### Calculated formation energy and density of crystals of space group C2/m

This table contains 8 crystals of space group C2/m together with their formation energy and density. None of the values were taken from elsewhere, since I calculated all of them with PBE in CP2K.

```
crystal     formation energy (eV/atom)  density (g/cm³)
Sr2NbRuO6                       −2.417              6.0
Li5TaO5                         −2.389              4.5
NaAg4Cl5                        −0.785              4.6
LaHfFe4Si4                      −0.507              7.3
TiNbSi4                         −0.469              4.7
WP2                             −0.379              9.2
WMo3N2                          −0.270             11.2
W6C5                             0.037             16.0
```

The density ranges from 4.5 g/cm³ for Li5TaO5 to 16.0 g/cm³ for W6C5. There is a rough trend in the table. The crystals with a higher formation energy usually also have a higher density.

For NaAg4Cl5 and Sr2NbRuO6, the relation is reversed. The formation energy of NaAg4Cl5 is higher (−0.785 eV/atom against −2.417 eV/atom), but its density is lower (4.6 g/cm³ against 6.0 g/cm³). For the 3 crystals that contain tungsten, I got a mean density of 12.1 g/cm³, compared with 5.4 g/cm³ for all other crystals in the table.